Comparison of crystals of space group Immm by bulk modulus, density and shear modulus

We calculate bulk modulus, density and shear modulus for 11 crystals of space group Immm with SevenNet-l3i5+D3(BJ), using SevenNet, and list them below.

| crystal | bulk modulus (GPa) | density (g/cm³) | shear modulus (GPa) |
|---|---|---|---|
| Y2AlN3 | 169.19 | 5.4 | 90.9 |
| AlIn2N3 | 209.74 | 7.3 | 94.6 |
| Mg4ZnO5 | 156.06 | 4.3 | 98.8 |
| Hf2GeSnO8 | 206.26 | 7.9 | 95.5 |
| Mg3ZnF8 | 95.77 | 3.6 | 46.2 |
| Li9Bi2Sb | 44.23 | 4.8 | 17.8 |
| Mg4HgO5 | 156.48 | 5.9 | 67.4 |
| AlGa2N3 | 236.71 | 6.3 | 112.3 |
| Sc2AlN3 | 205.54 | 4.3 | 139.9 |
| SiGe2SnO8 | 209.33 | 5.9 | 111.7 |
| NaLi5CdBr8 | 27.54 | 4.0 | 15.1 |

The highest density belongs to Hf2GeSnO8 (7.9 g/cm³), the lowest to Mg3ZnF8 (3.6 g/cm³). Crystals with a higher bulk modulus tend to have a higher density as well. Not every pair follows the rule. The bulk modulus of AlGa2N3 is higher than that of Hf2GeSnO8, 236.71 GPa against 206.26 GPa, yet its density, 6.3 g/cm³, is lower than that of Hf2GeSnO8, 7.9 g/cm³. A further exception involves Sc2AlN3 and Mg4HgO5. Of the two, Sc2AlN3 has the higher bulk modulus (205.54 GPa versus 156.48 GPa) and yet the lower density (4.3 g/cm³ versus 5.9 g/cm³). With almost equal bulk moduli (206.26 GPa and 209.33 GPa), Hf2GeSnO8 and SiGe2SnO8 still differ clearly in density: 7.9 g/cm³ against 5.9 g/cm³.